Below are the maximum atomic spin moment and mean nearest-neighbour distance for 11 crystals of space group Amm2, calculated with PBE as implemented in VASP. The mean atomic mass in the table is not a calculated result but follows directly from the formula.

| crystal | mean atomic mass (u) | max. spin moment of an atom (μB) | mean nearest-neighbour distance (Å) |
|---|---|---|---|
| TiFeBi2O6 | 61.8 | 3.5 | 1.9360 |
| Hf3VO8 | 59.5 | 1.0 | 1.9983 |
| KScRu2O6 | 38.2 | 0.6 | 2.0384 |
| FeCoB | 41.9 | 2.2 | 2.0928 |
| Ba4Nb2AlFeO12 | 50.5 | 3.9 | 2.1246 |
| RbK3Ni2O4 | 38.4 | 1.2 | 2.1369 |
| LaLu2FeO6 | 64.1 | 3.9 | 2.1402 |
| Co5Ir | 81.1 | 1.8 | 2.4880 |
| MnCd3S4 | 65.1 | 4.3 | 2.4916 |
| Mn5NiGeSn | 65.6 | 2.0 | 2.5065 |
| Mn3Au3Sn2 | 124.1 | 3.7 | 2.8244 |

The mean nearest-neighbour distance spans from 1.9360 Å for TiFeBi2O6 up to 2.8244 Å for Mn3Au3Sn2. There is a general tendency for the mean nearest-neighbour distance to be larger where the mean atomic mass is higher, with some exceptions. This does not hold for TiFeBi2O6 and RbK3Ni2O4: the mean atomic mass of TiFeBi2O6 is higher (61.8 u compared with 38.4 u), but its mean nearest-neighbour distance is smaller, 1.9360 Å against 2.1369 Å.